### Crystals of the NiAs type with their computed density of states near the Fermi level, lattice parameter c and mean nearest-neighbour distance

The table below lists the density of states near the Fermi level, lattice parameter c and mean nearest-neighbour distance of 8 crystals of the NiAs type. All values were calculated with HSE06 in the unnamed plane-wave code.

```json
[
  {"crystal": "InSn", "DOS within 0.2 eV of the Fermi level (states/eV per atom)": 0.42, "c (Å)": 6.3389, "mean nearest-neighbour distance (Å)": 3.093},
  {"crystal": "PdTe", "DOS within 0.2 eV of the Fermi level (states/eV per atom)": 0.45, "c (Å)": 5.7197, "mean nearest-neighbour distance (Å)": 2.793},
  {"crystal": "AlP", "DOS within 0.2 eV of the Fermi level (states/eV per atom)": 0.09, "c (Å)": 5.7178, "mean nearest-neighbour distance (Å)": 2.515},
  {"crystal": "AuSn", "DOS within 0.2 eV of the Fermi level (states/eV per atom)": 0.30, "c (Å)": 5.5818, "mean nearest-neighbour distance (Å)": 2.835},
  {"crystal": "PtSb", "DOS within 0.2 eV of the Fermi level (states/eV per atom)": 0.37, "c (Å)": 5.5277, "mean nearest-neighbour distance (Å)": 2.765},
  {"crystal": "PtAs", "DOS within 0.2 eV of the Fermi level (states/eV per atom)": 0.39, "c (Å)": 5.5026, "mean nearest-neighbour distance (Å)": 2.605},
  {"crystal": "HfN", "DOS within 0.2 eV of the Fermi level (states/eV per atom)": 0.20, "c (Å)": 5.4085, "mean nearest-neighbour distance (Å)": 2.264},
  {"crystal": "NiSn", "DOS within 0.2 eV of the Fermi level (states/eV per atom)": 0.39, "c (Å)": 5.0658, "mean nearest-neighbour distance (Å)": 2.564}
]
```

The largest lattice parameter c in the table belongs to InSn, at 6.3389 Å. At the other end, NiSn has the smallest lattice parameter c, at 5.0658 Å. There is a general tendency for a larger mean nearest-neighbour distance to go with a larger lattice parameter c. Do not expect it to hold for every pair. There are exceptions, PtSb among them. Its mean nearest-neighbour distance (2.765 Å) is larger than that of AlP (2.515 Å), while its lattice parameter c (5.5277 Å) is smaller than that of AlP (5.7178 Å).